Calculations with PBEsol in GPAW 26.7.0 gave the mean nearest-neighbour distance and density of the 11 crystals of space group I-4m2 shown below.

```json
[
  {"crystal": "YSc2InN4", "mean nearest-neighbour distance (Å)": 2.2367, "density (g/cm³)": 5.9},
  {"crystal": "Ga2GeTe4", "mean nearest-neighbour distance (Å)": 2.7920, "density (g/cm³)": 6.5},
  {"crystal": "VMnC", "mean nearest-neighbour distance (Å)": 1.9129, "density (g/cm³)": 6.5},
  {"crystal": "HfSi2GeO8", "mean nearest-neighbour distance (Å)": 1.7074, "density (g/cm³)": 5.9},
  {"crystal": "SrScSi4", "mean nearest-neighbour distance (Å)": 2.5246, "density (g/cm³)": 3.4},
  {"crystal": "Al3SbAs2", "mean nearest-neighbour distance (Å)": 2.5081, "density (g/cm³)": 3.9},
  {"crystal": "TaNb2VC4", "mean nearest-neighbour distance (Å)": 2.1720, "density (g/cm³)": 9.2},
  {"crystal": "Ni3Pd3Sb2", "mean nearest-neighbour distance (Å)": 2.6543, "density (g/cm³)": 10.7},
  {"crystal": "PtSi", "mean nearest-neighbour distance (Å)": 2.4721, "density (g/cm³)": 12.0},
  {"crystal": "BaSrSi4", "mean nearest-neighbour distance (Å)": 2.6345, "density (g/cm³)": 4.0},
  {"crystal": "LaCoPtSi2", "mean nearest-neighbour distance (Å)": 2.5501, "density (g/cm³)": 8.8}
]
```

No clear relation between mean nearest-neighbour distance and density is apparent in this table.

It should be kept in mind that such calculations do not establish whether these crystals can all be made. Some exist only on paper.